Calculations with PET-OMat-S in UPET 0.3.1 give the Young's modulus, elastic constant C33 and elastic constant C11 of the 9 crystals of space group P4mm listed here.

```
crystal     Young's modulus (GPa)  C33 (GPa)  C11 (GPa)
Ce2AlCo2As                     50      92.08     103.44
CrInCoCu                      101     156.74     126.35
Al3NiCuRh                     182     194.10     209.53
CoNiCu2                       183     215.47     289.14
Mn2Ni3Ir3                     302     272.60     318.49
Hf2V2SiGe                     165     301.60     194.07
CrFeNiPt                      262     319.91     363.59
Al3CoPtRu                     225     320.12     252.94
TaIrRuGe                      208     382.54     387.91
```

The highest Young's modulus in the table belongs to Mn2Ni3Ir3 (302 GPa), the lowest to Ce2AlCo2As (50 GPa). The Young's modulus generally follows the elastic constant C11. A higher elastic constant C11 usually comes with a higher Young's modulus, though not in every case. TaIrRuGe and Mn2Ni3Ir3 go against this tendency. The elastic constant C11 of TaIrRuGe is higher (387.91 GPa against 318.49 GPa), while its Young's modulus is lower: 208 GPa against 302 GPa. Grouping the table shows a mean Young's modulus of 140 GPa among the 4 crystals that contain cobalt and of 224 GPa among the remainder.